For 16 crystals of two elements, we calculate the Fermi velocity and mean nearest-neighbour distance with LDA, running the calculations in Quantum ESPRESSO, and collect the results in the table below. The formula alone fixes the mean atomic mass, so this column is not a computed result.

| crystal | mean atomic mass (u) | mean Fermi velocity (×10⁵ m/s) | mean nearest-neighbour distance (Å) |
|---|---|---|---|
| ZrIr3 (Cu3Au type) | 167 | 5.35 | 2.7651 |
| InAg (R-3m) | 111 | 12.12 | 2.8948 |
| NbAs (WC type) | 84 | 3.34 | 2.5960 |
| HfAl3 (I4/mmm) | 65 | 6.49 | 2.7440 |
| ZrSb (rock salt) | 106 | 6.14 | 2.8671 |
| LiLa (CsCl type) | 73 | 3.93 | 3.2432 |
| YSn3 (Cu3Au type) | 111 | 7.25 | 3.2524 |
| MgPd (CsCl type) | 65 | 6.41 | 2.6856 |
| CuRu (CsCl type) | 82 | 4.11 | 2.5028 |
| CuO (wurtzite) | 40 | 2.44 | 1.8699 |
| CuO2 (R-3m) | 32 | 2.40 | 1.9019 |
| TaN (zinc blende) | 97 | 4.12 | 2.0235 |
| NiPt (WC type) | 127 | 2.50 | 2.5798 |
| TiSi (rock salt) | 38 | 3.59 | 2.4954 |
| FePd (P4/mmm) | 81 | 4.71 | 2.6160 |
| Au3Pd (Cu3Au type) | 174 | 9.43 | 2.8221 |

Between CuO2, at 2.40 ×10⁵ m/s, and InAg, at 12.12 ×10⁵ m/s, lie the Fermi velocities of all the other crystals. Where the Fermi velocity is higher, the mean nearest-neighbour distance tends to be larger too. With a Fermi velocity of 6.41 ×10⁵ m/s, MgPd outranks LiLa at 3.93 ×10⁵ m/s. Its mean nearest-neighbour distance, however, comes out smaller: 2.6856 Å for MgPd against 3.2432 Å for LiLa.